# Transverse speed of sound and Young's modulus for a set of crystals that contain silicon

Calculations with MACE-MPA-0 in MACE 0.3.16 gave the transverse speed of sound and Young's modulus of the 17 crystals that contain silicon in this table. These results say nothing about whether each crystal can be made. Some exist only on paper.

| crystal | structure | transverse speed of sound (km/s) | Young's modulus (GPa) |
|---|---|---|---|
| SiSn3 | P-4m2 | 1.652 | 38 |
| Pd3PtSi4 | R3 | 1.256 | 41 |
| SiSn | R-3m | 1.992 | 48 |
| Y2SiSnO7 | Cm | 2.885 | 99 |
| CoNi3SiGe | P3m1 | 2.332 | 125 |
| NbSiC2 | P3m1 | 3.116 | 125 |
| TiTaSiC | R3m | 2.707 | 162 |
| NdMn6SiGe5 | P-6m2 | 3.245 | 191 |
| Ru4Si3C | R3 | 3.013 | 193 |
| TiNiSi | P-62m | 3.713 | 202 |
| V6NiSi | P-4m2 | 3.529 | 208 |
| Si7GeSnC7 | R3m | 4.559 | 211 |
| Si2Bi2O7 | Fd-3m | 3.301 | 229 |
| CoRu3Si2Ge2 | Pm | 3.408 | 248 |
| Mg2SiGeO6 | R3 | 4.975 | 264 |
| ZrWSi4 | P2 | 4.027 | 293 |
| Ta2Mo2Si5Ge3 | Amm2 | 3.980 | 333 |

As a tendency, the transverse speed of sound is higher where the Young's modulus is higher. Si2Bi2O7 and TiNiSi go against it. Although the Young's modulus of Si2Bi2O7 (229 GPa) is higher than that of TiNiSi (202 GPa), its transverse speed of sound (3.301 km/s) is lower than the 3.713 km/s of TiNiSi.

Another exception follows from CoRu3Si2Ge2 and Si7GeSnC7. Although CoRu3Si2Ge2 has a higher Young's modulus (248 GPa, against 211 GPa for Si7GeSnC7), its transverse speed of sound is lower: 3.408 km/s against 4.559 km/s. The 4 crystals that contain tin have a mean Young's modulus of 99 GPa, the others one of 201 GPa. At 333 GPa, the Young's modulus of Ta2Mo2Si5Ge3 is the highest. At 38 GPa, that of SiSn3 is the lowest.